Computed longitudinal speed of sound and formation energy for crystals of space group R-3

Here are 10 crystals of space group R-3. We calculated their longitudinal speed of sound and formation energy with SevenNet-0, using SevenNet.

| crystal | longitudinal speed of sound (km/s) | formation energy (eV/atom) |
|---|---|---|
| MgSiO3 | 9.5 | -2.7263 |
| MgTiO3 | 8.3 | -2.9989 |
| Li2TaNbO6 | 6.4 | -2.6102 |
| LuGaO3 | 5.6 | -2.7299 |
| Ba2ZnB6O12 | 4.8 | -2.5673 |
| BePdF6 | 4.6 | -1.8359 |
| La2SnPbO6 | 4.3 | -2.4090 |
| SnPb6Te7 | 3.0 | -0.4194 |
| La3Au4 | 2.8 | -0.8701 |
| CsAuC2N2 | 2.3 | -0.1822 |

Now compare the formation energy with the longitudinal speed of sound. A higher formation energy mostly comes with a lower longitudinal speed of sound. But look at MgSiO3 and MgTiO3. MgSiO3 has the higher formation energy, -2.7263 eV/atom against -2.9989 eV/atom. Yet its longitudinal speed of sound is higher: 9.5 km/s against 8.3 km/s. Compare MgSiO3 and LuGaO3. The formation energy is almost the same, -2.7263 eV/atom and -2.7299 eV/atom. The longitudinal speed of sound isn't: 9.5 km/s against 5.6 km/s. Average the longitudinal speed of sound over the 6 crystals that contain oxygen. You get 6.5 km/s. Over the rest, 3.2 km/s.